These are my PBE results from Quantum ESPRESSO for 7 crystals of space group P3m1, listing the mean nearest-neighbour distance, density and minimum direct gap of each.

\begin{tabular}{lrrr}
\hline
crystal & mean nearest-neighbour distance (Å) & density (g/cm³) & minimum direct gap (eV) \\
\hline
Na2LiBr2Cl & 2.841 & 2.874 & 4.28 \\
Mg2TeS & 2.555 & 3.053 & 1.50 \\
MgZn3Se4 & 2.492 & 4.576 & 1.35 \\
Mg3CdS4 & 2.478 & 2.732 & 2.24 \\
Si5Ge & 2.374 & 2.818 & 1.34 \\
Si3PbC4 & 1.924 & 5.700 & 1.07 \\
BeCdO2 & 1.787 & 5.603 & 0.78 \\
\hline
\end{tabular}

I get the largest mean nearest-neighbour distance for Na2LiBr2Cl, 2.841 Å, and the smallest mean nearest-neighbour distance for BeCdO2, 1.787 Å. In general, the minimum direct gap and the mean nearest-neighbour distance go up together here. Where the minimum direct gap is larger, the mean nearest-neighbour distance tends to be larger too. One case that doesn't fit is Mg3CdS4 compared with Mg2TeS. The minimum direct gap of Mg3CdS4 is 2.24 eV and that of Mg2TeS is 1.50 eV, but the mean nearest-neighbour distance of Mg3CdS4 (2.478 Å) is smaller than the 2.555 Å of Mg2TeS.